# Crystals with the hcp structure: density and volume per atom

Listed here are 16 crystals with the hcp structure with their density and volume per atom, calculated with BLYP in VASP.

| crystal | density (g/cm³) | volume per atom (Å³) |
|---|---|---|
| Gd | 7.50 | 34.8 |
| Ni | 8.52 | 11.4 |
| Pd | 10.74 | 16.5 |
| Ti | 4.46 | 17.8 |
| La | 5.68 | 40.6 |
| Cs | 1.78 | 124.2 |
| Bi | 10.11 | 34.3 |
| Os | 21.03 | 15.0 |
| Y | 4.38 | 33.7 |
| Na | 1.02 | 37.5 |
| Rb | 1.48 | 96.2 |
| Al | 2.54 | 17.7 |
| Sr | 2.57 | 56.7 |
| Re | 19.92 | 15.5 |
| Nb | 7.94 | 19.4 |
| V | 5.91 | 14.3 |

The largest volume per atom in the table is that of Cs, 124.2 Å³. The smallest is that of Ni, 11.4 Å³. Where the volume per atom is larger, the density is usually lower. An exception is Gd. Its volume per atom is larger than that of Al (34.8 Å³ against 17.7 Å³), but its density is higher: 7.50 g/cm³ against 2.54 g/cm³. Density is the mean atomic mass divided by the volume per atom. For Gd, the mean atomic mass of 157 u is above the 27 u of Al. This more than offsets its larger volume per atom, so Gd is the denser crystal.